## Carbon-doped crystals: maximum gap near the Fermi level, change in volume per atom and distance to the site's neighbours

Below you will find 12 carbon-doped crystals. Their maximum gap near the Fermi level, change in volume per atom and distance to the site's neighbours were computed with r2SCAN in the unnamed plane-wave code.

```
crystal     crystal structure                     defect  max. gap near the Fermi level (eV)  change in volume (%)  mean distance to neighbours (Å)
SrTiO3                 I4/mcm  C-doped, cell of 40 atoms                                1.29                  1.76                            2.073
Si2Ge3SnN8                 Pm  C-doped, cell of 28 atoms                                1.30                  1.30                            1.891
Ge3N4                    P31c  C-doped, cell of 28 atoms                                1.19                  1.11                            1.895
Sc2GaInN4                P3m1  C-doped, cell of 32 atoms                                1.31                  0.74                            2.177
GaN               zinc blende  C-doped, cell of 32 atoms                                2.04                  0.72                            1.953
Mg3N2                P6_3/mmc  C-doped, cell of 70 atoms                                1.04                  0.71                            2.092
AlGa3P2N2                  Cm  C-doped, cell of 32 atoms                                0.63                  0.17                            1.989
GeTe                      R3m  C-doped, cell of 54 atoms                                0.47                 -1.12                            2.301
Cu2ZnSnS4                 I-4  C-doped, cell of 32 atoms                                0.35                 -2.57                            1.983
Ge3As4                   P31c  C-doped, cell of 28 atoms                                0.23                 -3.00                            1.945
Ga3As2P                 I-4m2  C-doped, cell of 30 atoms                                1.46                 -4.03                            2.022
SiO2                 P4_12_12  C-doped, cell of 48 atoms                                6.31                 -6.06                            1.391
```

In this table there is no clear relation between maximum gap near the Fermi level and distance to the site's neighbours. C-doped GeTe comes out on top in distance to the site's neighbours, at 2.301 Å, while C-doped SiO2 sits at the bottom with 1.391 Å.